Density of states near the Fermi level and work function of films that contain silicon

A table of 14 films that contain silicon is given below, with the density of states near the Fermi level and work function of each. These quantities were computed with LDA, and Quantum ESPRESSO was used for the calculations.

```
crystal          crystal structure                     film  DOS within 0.2 eV of the Fermi level (states/eV per atom)  work function (eV)
Co2NiSi6(11-20)              P-3m1                    3.8 Å                                                       0.48                4.97
MnCoSi(010)                   Pnma                    3.5 Å                                                       0.83                4.81
Ti2Si3Ge(010)                    –   8 Å, Ge at the surface                                                       0.57                4.76
WSiGe(001)                    Cmcm                    9.2 Å                                                       0.61                4.64
W2MoSi5Ge(010)                Fmm2                    6.8 Å                                                       0.73                4.58
VSi2(001)                     Fddd                   10.4 Å                                                       0.78                4.42
SrZrSi2(100)                     –   9 Å, Zr at the surface                                                       1.25                4.40
TiVSi4(001)                      –    8 Å, V at the surface                                                       0.70                4.32
Ti2Al3Si(001)                    –  12 Å, Si at the surface                                                       0.53                4.15
Ta2V3Si10(001)                   –  10 Å, Ta at the surface                                                       0.64                4.14
SrScSi2(100)                     –   9 Å, Sc at the surface                                                       1.13                4.10
Hf2Si(101)                  I4/mcm                    8.0 Å                                                       0.72                3.73
Ti4Si3C(001)                     –   10 Å, C at the surface                                                       0.74                3.44
SrSi(100)                        –   9 Å, Sr at the surface                                                       0.67                3.36
```

For SrZrSi2(100), the density of states near the Fermi level is highest in the table, at 1.25 states/eV per atom. For Co2NiSi6(11-20), it is lowest, at 0.48 states/eV per atom. No clear relation between density of states near the Fermi level and work function can be seen in this table. The density of states near the Fermi level of W2MoSi5Ge(010) (0.73 states/eV per atom) is close to that of Ti4Si3C(001) (0.74 states/eV per atom). Their work function, however, differs clearly, with 4.58 eV for W2MoSi5Ge(010) against 3.44 eV for Ti4Si3C(001). For the 3 crystals that contain strontium, the density of states near the Fermi level averages 1.02 states/eV per atom. The remaining crystals average 0.67 states/eV per atom.